**Crystals of four elements: Poisson's ratio, transverse speed of sound and mean nearest-neighbour distance**

We calculated the Poisson's ratio, transverse speed of sound and mean nearest-neighbour distance of 7 crystals of four elements. The method was PET-OMAD-S, and the program was UPET.

| crystal | structure | Poisson's ratio | transverse speed of sound (km/s) | mean nearest-neighbour distance (Å) |
|---|---|---|---|---|
| K2AlInTe4 | I-42m | 0.235 | 1.617 | 2.90 |
| YScGaN3 | P3m1 | 0.330 | 3.495 | 2.24 |
| ZrNb2CN2 | P3m1 | 0.287 | 4.085 | 2.21 |
| CdHgTeS | Pmm2 | 0.379 | 1.382 | 2.62 |
| Zn6Cd2SeS7 | P3m1 | 0.327 | 2.427 | 2.35 |
| TaNbCN | Cm | 0.257 | 3.823 | 2.22 |
| Y3Mg3CuAg2 | Amm2 | 0.333 | 1.979 | 2.83 |

The transverse speed of sound of ZrNb2CN2 is the highest in this set, at 4.085 km/s. At the other end, CdHgTeS has a transverse speed of sound of 1.382 km/s. Crystals with a higher transverse speed of sound tend to have a smaller mean nearest-neighbour distance. The trend is not strict. The trend does not hold for K2AlInTe4 and CdHgTeS. K2AlInTe4 has a higher transverse speed of sound than CdHgTeS (1.617 km/s and 1.382 km/s). Its mean nearest-neighbour distance of 2.90 Å is still larger than the 2.62 Å of CdHgTeS. The mean transverse speed of sound is 3.801 km/s for the 3 crystals that contain nitrogen. It is 1.851 km/s for all other crystals listed. These calculations say nothing about whether all the crystals can be made. A few of them exist only on paper.